The table below lists the formation energy, transverse speed of sound and mean nearest-neighbour distance of 15 crystals of space group C2/m, all calculated with PET-MAD-S 1.6 in UPET.

<table>
<tr><th>crystal</th><th>formation energy (eV/atom)</th><th>transverse speed of sound (km/s)</th><th>mean nearest-neighbour distance (Å)</th></tr>
<tr><td>Sr3PbF8</td><td>−3.856</td><td>2.5</td><td>2.5117</td></tr>
<tr><td>YScN2</td><td>−2.051</td><td>5.1</td><td>2.2853</td></tr>
<tr><td>Zr4Hf2CN5</td><td>−1.855</td><td>3.9</td><td>2.2791</td></tr>
<tr><td>Sc3Al2N5</td><td>−1.829</td><td>6.3</td><td>2.0682</td></tr>
<tr><td>Sc4GaN5</td><td>−1.797</td><td>5.4</td><td>2.1987</td></tr>
<tr><td>HfGeN2</td><td>−0.906</td><td>3.1</td><td>2.0053</td></tr>
<tr><td>HfW3N4</td><td>−0.629</td><td>3.5</td><td>2.1818</td></tr>
<tr><td>BaSrGa8</td><td>−0.506</td><td>2.2</td><td>2.7498</td></tr>
<tr><td>SnPbTeS</td><td>−0.455</td><td>1.9</td><td>3.0125</td></tr>
<tr><td>Zn2Pb3Te4Se</td><td>−0.451</td><td>1.5</td><td>2.7407</td></tr>
<tr><td>WMo2N3</td><td>−0.447</td><td>3.9</td><td>2.1679</td></tr>
<tr><td>TaWSi4</td><td>−0.341</td><td>4.0</td><td>2.6254</td></tr>
<tr><td>TaMoC2</td><td>−0.329</td><td>3.4</td><td>2.1532</td></tr>
<tr><td>In5Ag2</td><td>0.023</td><td>0.8</td><td>3.0911</td></tr>
<tr><td>Ta2I</td><td>0.456</td><td>2.1</td><td>2.7494</td></tr>
</table>

The transverse speed of sound ranges from 0.8 km/s for In5Ag2 up to 6.3 km/s for Sc3Al2N5. The transverse speed of sound and the mean nearest-neighbour distance tend to move in opposite directions: where the transverse speed of sound is higher, the mean nearest-neighbour distance is usually smaller. YScN2 and HfGeN2 go against this tendency. YScN2 has the higher transverse speed of sound (5.1 km/s against 3.1 km/s), yet its mean nearest-neighbour distance is larger: 2.2853 Å against 2.0053 Å. Among the crystals, 3 contain scandium. Their mean transverse speed of sound is 5.6 km/s, against 2.7 km/s for the others.